Table of calculated Poisson's ratio, maximum zone-centre phonon frequency without LO shift and elastic constant C13: crystals that contain lead

We calculate the Poisson's ratio, maximum zone-centre phonon frequency without LO shift and elastic constant C13 of 16 crystals that contain lead with PET-OMat-S, using UPET 0.3.1, and collect the values in the table below.

<table>
<tr><th>crystal</th><th>structure</th><th>Poisson's ratio</th><th>max. phonon at Γ, no LO shift (cm⁻¹)</th><th>C13 (GPa)</th></tr>
<tr><td>CdPbTeSe</td><td>P3m1</td><td>0.45</td><td>152.0</td><td>29.1</td></tr>
<tr><td>CaSnPbCl6</td><td>P312</td><td>0.33</td><td>225.5</td><td>22.1</td></tr>
<tr><td>CaPbBi2</td><td>P4/mmm</td><td>0.38</td><td>133.4</td><td>34.0</td></tr>
<tr><td>HfFe2PbO6</td><td>R3</td><td>0.32</td><td>624.8</td><td>75.8</td></tr>
<tr><td>MgPb2Se2S</td><td>P-3m1</td><td>0.28</td><td>246.4</td><td>40.4</td></tr>
<tr><td>Cs2MgPbBr6</td><td>P4/mmm</td><td>0.31</td><td>272.0</td><td>9.5</td></tr>
<tr><td>Ti4AlPbC2</td><td>P-6m2</td><td>0.21</td><td>624.9</td><td>57.6</td></tr>
<tr><td>Ge3Pb</td><td>P-6m2</td><td>0.29</td><td>246.4</td><td>28.1</td></tr>
<tr><td>TiPbN2</td><td>R-3m</td><td>0.27</td><td>506.2</td><td>74.8</td></tr>
<tr><td>SnPb3Te2S2</td><td>P4/mmm</td><td>0.30</td><td>181.2</td><td>15.8</td></tr>
<tr><td>CdPb4Te4Se</td><td>R3m</td><td>0.38</td><td>132.2</td><td>30.4</td></tr>
<tr><td>Si5SnPbC5</td><td>P3</td><td>0.21</td><td>741.0</td><td>55.2</td></tr>
<tr><td>Mg4PbAs2P2</td><td>P4/mmm</td><td>0.33</td><td>374.7</td><td>16.6</td></tr>
<tr><td>Ge3Sn2Pb2C</td><td>R3m</td><td>0.30</td><td>480.8</td><td>25.0</td></tr>
<tr><td>HgPb4Se5</td><td>I4/mmm</td><td>0.30</td><td>151.2</td><td>25.1</td></tr>
<tr><td>AlPb2</td><td>I4/mmm</td><td>0.42</td><td>166.7</td><td>26.7</td></tr>
</table>

The highest maximum zone-centre phonon frequency without LO shift belongs to Si5SnPbC5 (741.0 cm⁻¹), the lowest to CdPb4Te4Se (132.2 cm⁻¹). The table shows a tendency for the Poisson's ratio to decrease as the maximum zone-centre phonon frequency without LO shift increases.

Counter to this tendency, the Poisson's ratio of HfFe2PbO6 (0.32) is higher than that of MgPb2Se2S (0.28), even though the maximum zone-centre phonon frequency without LO shift of HfFe2PbO6 is higher (624.8 cm⁻¹ vs 246.4 cm⁻¹). A close match in maximum zone-centre phonon frequency without LO shift (152.0 cm⁻¹ for CdPbTeSe, 151.2 cm⁻¹ for HgPb4Se5) comes with a clear difference in Poisson's ratio (0.45 for CdPbTeSe, 0.30 for HgPb4Se5). For the 3 crystals that contain carbon, the mean maximum zone-centre phonon frequency without LO shift comes to 615.6 cm⁻¹. The remaining crystals average 262.5 cm⁻¹.